# Comparing transverse speed of sound, Poisson's ratio and longitudinal speed of sound in crystals of space group Cm

Here we have 12 crystals of space group Cm, and for each one the table lists the transverse speed of sound, Poisson's ratio and longitudinal speed of sound, all calculated with Stillinger-Weber in LAMMPS.

| crystal | transverse speed of sound (km/s) | Poisson's ratio | longitudinal speed of sound (km/s) |
|---|---|---|---|
| Zn4Cd2Se3S3 | 2.663 | 0.2934 | 4.92 |
| Zn2CdSe2S | 2.551 | 0.2943 | 4.73 |
| Zn2Cd3HgS6 | 2.524 | 0.2924 | 4.66 |
| Zn4Te3S | 2.305 | 0.3340 | 4.62 |
| Zn3HgTe2SeS | 2.061 | 0.3302 | 4.09 |
| Cd6TeSe4S | 2.298 | 0.2604 | 4.04 |
| HgCdSe2 | 1.871 | 0.2982 | 3.49 |
| Hg4TeSeS2 | 1.540 | 0.3470 | 3.18 |
| Cd2Hg3Te3Se2 | 1.603 | 0.3213 | 3.12 |
| Hg4TeSe2S | 1.492 | 0.3442 | 3.06 |
| Hg5Te3Se2 | 1.391 | 0.3449 | 2.86 |
| Hg5Te4Se | 1.362 | 0.3461 | 2.81 |

Of all the crystals here, Hg4TeSeS2 gives the highest Poisson's ratio, 0.3470, and Cd6TeSe4S the lowest Poisson's ratio, 0.2604. On the whole, Poisson's ratio and transverse speed of sound pull in opposite directions, in the sense that crystals whose Poisson's ratio is higher mostly have a lower transverse speed of sound. Not every pair fits. With 0.2943, Zn2CdSe2S has a higher Poisson's ratio than Cd6TeSe4S (0.2604), and still its transverse speed of sound of 2.551 km/s is higher than that of Cd6TeSe4S, 2.298 km/s. If we take just the 6 crystals that contain cadmium, their Poisson's ratio averages 0.2933, against 0.3411 for the other crystals.